This table gives calculated density and maximum zone-centre phonon frequency without LO shift for 8 crystals of four elements. The method is MACE-MPA-0+D3(BJ), and the calculations were done in MACE 0.3.16. The mean atomic mass is not a calculated result. It follows from the chemical formula.

```
crystal              density (g/cm³)  max. phonon at Γ, no LO shift (cm⁻¹)  mean atomic mass (u)
Bi4Te4SeS (C2/m)               7.682                                 197.6                145.74
Lu2ScAlO6 (P-6m2)              7.117                                 805.5                 51.79
Ca2SnPbO6 (Fm-3m)              5.890                                 818.1                 50.21
TaNbSb2O10 (Pm)                5.688                                 860.4                 48.38
La2HSe2I (Pmm2)                5.662                                1171.4                 93.94
Ba2CaTi3O9 (P4/mmm)            5.371                                 832.3                 40.16
Ca2TiSnO6 (P4mm)               4.518                                 815.8                 34.27
Li2LaAlO4 (C2/m)               4.102                                 743.5                 30.47
```

The maximum zone-centre phonon frequency without LO shift does not follow the density in any consistent way here. The maximum zone-centre phonon frequency without LO shift is highest for La2HSe2I, at 1171.4 cm⁻¹, and lowest for Bi4Te4SeS, at 197.6 cm⁻¹.